Here are 9 crystals of space group P4/nmm with their density and lattice parameter a, calculated with PW91 using VASP 6.6.1. Only the mean atomic mass is not a result of the calculations, since it follows from the formula.

| crystal | density (g/cm³) | a (Å) | mean atomic mass (u) |
|---|---|---|---|
| ZrSiS | 4.875 | 3.55 | 50.46 |
| Al4CuRu | 4.537 | 4.14 | 45.42 |
| KAlGe | 2.923 | 4.32 | 46.24 |
| WO3 | 6.710 | 5.37 | 57.96 |
| LaAgBiSb | 8.584 | 4.53 | 144.38 |
| LaAlGe | 5.678 | 4.32 | 79.51 |
| LaPdBiSb | 8.832 | 4.63 | 144.02 |
| NaAlGe | 3.118 | 4.19 | 40.87 |
| LiAlGe | 3.184 | 4.06 | 35.52 |

Looking at lattice parameter a, WO3 comes out highest at 5.37 Å and ZrSiS lowest at 3.55 Å. Crystals with a higher mean atomic mass mostly have a larger lattice parameter a as well, though not in every case. ZrSiS doesn't follow this. Its mean atomic mass is higher than that of NaAlGe (50.46 u against 40.87 u), yet its lattice parameter a, 3.55 Å, is smaller than the 4.19 Å of NaAlGe. LaAgBiSb and WO3 are another exception: LaAgBiSb has the higher mean atomic mass (144.38 u against 57.96 u), yet its lattice parameter a is smaller than that of WO3 (4.53 Å against 5.37 Å). Down the group, the lattice parameter a increases step by step: LiAlGe 4.06 Å, NaAlGe 4.19 Å, KAlGe 4.32 Å.